I ran r2SCAN calculations in the unnamed plane-wave code for 10 crystals of space group Amm2 that contain lead and collected their density, volume per atom and band gap in the table below. The mean atomic mass in the table is not a calculated result. It follows from the formula. These calculations do not tell me whether all of these crystals can be made. Some of them exist only on paper.

```json
[
  {"crystal": "Pb4Bi2PN", "density (g/cm³)": 9.86, "volume per atom (Å³)": 27.2, "mean atomic mass (u)": 161, "band gap (eV)": 0.00},
  {"crystal": "Ge4SnPb3", "density (g/cm³)": 6.87, "volume per atom (Å³)": 31.1, "mean atomic mass (u)": 129, "band gap (eV)": 0.00},
  {"crystal": "Ge3SnPb3C", "density (g/cm³)": 7.32, "volume per atom (Å³)": 27.5, "mean atomic mass (u)": 121, "band gap (eV)": 0.00},
  {"crystal": "SiGe3SnPb2C", "density (g/cm³)": 6.65, "volume per atom (Å³)": 24.7, "mean atomic mass (u)": 99, "band gap (eV)": 0.00},
  {"crystal": "HfTiPb2O6", "density (g/cm³)": 9.04, "volume per atom (Å³)": 13.5, "mean atomic mass (u)": 74, "band gap (eV)": 2.66},
  {"crystal": "ZrSnPb2O6", "density (g/cm³)": 8.45, "volume per atom (Å³)": 14.2, "mean atomic mass (u)": 72, "band gap (eV)": 2.78},
  {"crystal": "NbInPb2O6", "density (g/cm³)": 8.21, "volume per atom (Å³)": 14.5, "mean atomic mass (u)": 72, "band gap (eV)": 3.33},
  {"crystal": "NbGaPb2O6", "density (g/cm³)": 8.68, "volume per atom (Å³)": 12.9, "mean atomic mass (u)": 67, "band gap (eV)": 2.55},
  {"crystal": "NbAlPb2O6", "density (g/cm³)": 8.50, "volume per atom (Å³)": 12.3, "mean atomic mass (u)": 63, "band gap (eV)": 2.36},
  {"crystal": "Sr2ZrPbO6", "density (g/cm³)": 6.41, "volume per atom (Å³)": 14.8, "mean atomic mass (u)": 57, "band gap (eV)": 1.26}
]
```

As a rule in this table, a larger volume per atom goes together with a smaller band gap. NbInPb2O6 and NbAlPb2O6 go against this. NbInPb2O6 has the larger volume per atom of the two, 14.5 Å³ compared with 12.3 Å³, but its band gap, 3.33 eV, is larger than the 2.36 eV of NbAlPb2O6.

ZrSnPb2O6 and NbGaPb2O6 also go against the trend: ZrSnPb2O6 has the larger volume per atom (14.2 Å³ against 12.9 Å³), yet its band gap is larger, 2.78 eV against 2.55 eV for NbGaPb2O6. I split the table: the 6 crystals that contain oxygen average 2.49 eV in band gap, the remaining ones 0.00 eV.